Crystals that contain silicon: minimum direct gap and formation energy

Calculated with LDA in SIESTA, the minimum direct gap and formation energy of 12 crystals that contain silicon are set out below.

| crystal | minimum direct gap (eV) | formation energy (eV/atom) |
|---|---|---|
| OsSi (P2_13) | 0.6 | -0.386 |
| SiGe2 (I4_1/amd) | 0.6 | 0.011 |
| Y2Ni2SiTe (R3m) | 0.7 | -0.827 |
| Ti4PdPt3Si4 (P-43m) | 0.9 | -0.919 |
| TiSi3C4 (P3m1) | 1.1 | -0.177 |
| AlSiTe (R-3m) | 1.2 | -0.226 |
| Si6GeC5 (P31m) | 1.5 | -0.025 |
| SiGe5N8 (F-43m) | 1.8 | -0.570 |
| Mg4SiSnO8 (P3m1) | 3.0 | -2.850 |
| HfSiSnO6 (P2) | 3.6 | -2.615 |
| HfSi2GeO8 (P3m1) | 4.0 | -2.732 |
| SiO2 (C2) | 6.6 | -3.036 |

Where the minimum direct gap is larger, the formation energy is generally lower. The tendency does not hold for Si6GeC5 and Y2Ni2SiTe. Here the crystal with the larger minimum direct gap, Si6GeC5 (1.5 eV against 0.7 eV), has the higher formation energy (-0.025 eV/atom against -0.827 eV/atom). Of the crystals listed, SiGe2 has the highest formation energy (0.011 eV/atom) and SiO2 the lowest formation energy (-3.036 eV/atom). Taking the 4 crystals that contain oxygen separately gives a mean formation energy of -2.808 eV/atom, while the remaining crystals average -0.390 eV/atom.